## Results for crystals of space group I-42m, density and lattice parameter a

This log entry collects the density and lattice parameter a of 10 crystals of space group I-42m, calculated at the PBE+D3(BJ) level in VASP 6.6.1. The mean atomic mass follows from the formula alone and is not an output of the runs.

```
crystal    mean atomic mass (u)  density (g/cm³)  a (Å)
ZnCdHg2I8                 132.8              5.6   6.13
Li2AlGaI8                  93.8              4.6   6.18
Cu2WS4                     62.7              5.1   5.39
AgIO4                      49.8              5.1   5.21
ZnGa2S4                    47.6              3.9   5.17
Al3InP4                    40.0              3.1   5.56
Be3HgO4                    36.5              6.7   4.26
AlPO4                      20.3              2.8   5.49
ZnBe3O4                    19.6              4.1   4.03
MgBe3O4                    14.4              3.0   4.04
```

Set side by side, mean atomic mass and lattice parameter a mostly move in the same direction, a higher mean atomic mass going with a larger lattice parameter a. Not every pair follows the tendency. The mean atomic mass of ZnGa2S4 is higher than that of AlPO4 (47.6 u versus 20.3 u), while its lattice parameter a of 5.17 Å is smaller than the 5.49 Å of AlPO4. The largest lattice parameter a in the table belongs to Li2AlGaI8 (6.18 Å), the smallest lattice parameter a to ZnBe3O4 (4.03 Å).